**Table: maximum gap near the Fermi level and defect formation energy for point defects in crystals that contain germanium**

The following table gives the maximum gap near the Fermi level and defect formation energy of 9 point defects in crystals that contain germanium. Every value in it was calculated with r2SCAN in VASP.

| crystal | crystal structure | defect | max. gap near the Fermi level (eV) | defect formation energy (eV) |
|---|---|---|---|---|
| SiGe3O8 | C2 | Si-on-Ge antisite (site 1 of 2), cell of 24 atoms | 4.678 | -3.74 |
| Si6GeSnO16 | C2 | O vacancy (site 2 of 8), cell of 23 atoms | 4.247 | 5.42 |
| Si3Ge3N8 | Cc | Ge vacancy (site 1 of 3), cell of 27 atoms | 2.643 | 7.68 |
| Zr3GeO8 | I-42m | Ge-on-Zr antisite (8-fold site), cell of 24 atoms | 2.614 | 8.93 |
| LaYGeO5 | Pc | H interstitial, cell of 33 atoms | 2.575 | 2.10 |
| Si5GeN8 | I-4 | Si vacancy (site 2 of 2), cell of 27 atoms | 2.446 | 10.22 |
| GeO2 | P4_2/mnm | O vacancy, cell of 47 atoms | 2.250 | 2.33 |
| CsGeI3 | R3m | Ge vacancy, cell of 44 atoms | 1.805 | 1.17 |
| Si5GeSn2 | Cmm2 | Si-on-Ge antisite, cell of 32 atoms | 0.398 | 0.10 |

The maximum gap near the Fermi level ranges from 0.398 eV for the Si-on-Ge antisite in Si5GeSn2 up to 4.678 eV for the Si-on-Ge antisite in SiGe3O8. A plot of maximum gap near the Fermi level against defect formation energy for these crystals would show no clear trend. All defects here carry no charge. Their energies assume that atoms are exchanged with the pure elements.